Calculations with PBEsol in VASP gave the Fermi velocity, volume per atom and density of states near the Fermi level of 7 crystals of space group R3m. The table below shows the results.

```
crystal  mean Fermi velocity (×10⁵ m/s)  volume per atom (Å³)  DOS within 0.2 eV of the Fermi level (states/eV per atom)
CoNi2Pd                            2.82                 11.62                                                      1.280
TiNbPC                             3.39                 12.89                                                      0.368
AuSbSe2                            7.08                 22.45                                                      0.565
Co2NiCu                            3.26                 10.59                                                      0.874
SiGe2C                             8.61                 15.31                                                      0.258
Ni2NF                              1.83                 11.00                                                      0.815
Fe2NiPt                            2.81                 12.36                                                      1.032
```

The smallest volume per atom is found for Co2NiCu, with 10.59 Å³. The largest is found for AuSbSe2, with 22.45 Å³. The table shows a tendency. The larger the volume per atom, the higher the Fermi velocity, in most cases.

Fe2NiPt goes against this tendency when set beside Co2NiCu. Its volume per atom is larger (12.36 Å³ against 10.59 Å³). Its Fermi velocity is lower (2.81 ×10⁵ m/s against 3.26 ×10⁵ m/s). The 4 crystals that contain nickel have a mean volume per atom of 11.39 Å³. The others have a mean of 16.88 Å³.